### Crystals of space group P-3m1: bulk moduli

This table gives the bulk moduli of 10 crystals of space group P-3m1. The values come from rVV10 calculations run in the unnamed code. The mean atomic mass was taken from the formula, not from the calculations.

```
crystal	bulk modulus (GPa)	mean atomic mass (u)
B2PN	85.5	17
Sc2Ge2S5	46.4	44
WMoS4	58.8	68
Sc2Ge2Se5	42.4	70
Hf3MoS8	42.0	74
ZrPt3S8	44.7	78
NbPt3S8	47.2	78
Ge2Sb2Se5	42.8	87
Sc2Ge2Te5	36.0	97
ZrTeSe	31.8	99
```

The bulk modulus ranges from 31.8 GPa for ZrTeSe to 85.5 GPa for B2PN. In most cases, the crystal with the higher mean atomic mass has the lower bulk modulus. Some pairs break this pattern. NbPt3S8 and Sc2Ge2Se5 form an exception. The mean atomic mass of NbPt3S8 is 78 u, against 70 u for Sc2Ge2Se5. The bulk modulus of NbPt3S8 is 47.2 GPa, which is higher than the 42.4 GPa of Sc2Ge2Se5. Consider the series Sc2Ge2S5 46.4 GPa, Sc2Ge2Se5 42.4 GPa, Sc2Ge2Te5 36.0 GPa. One element moves down its group, and the bulk modulus falls at every step.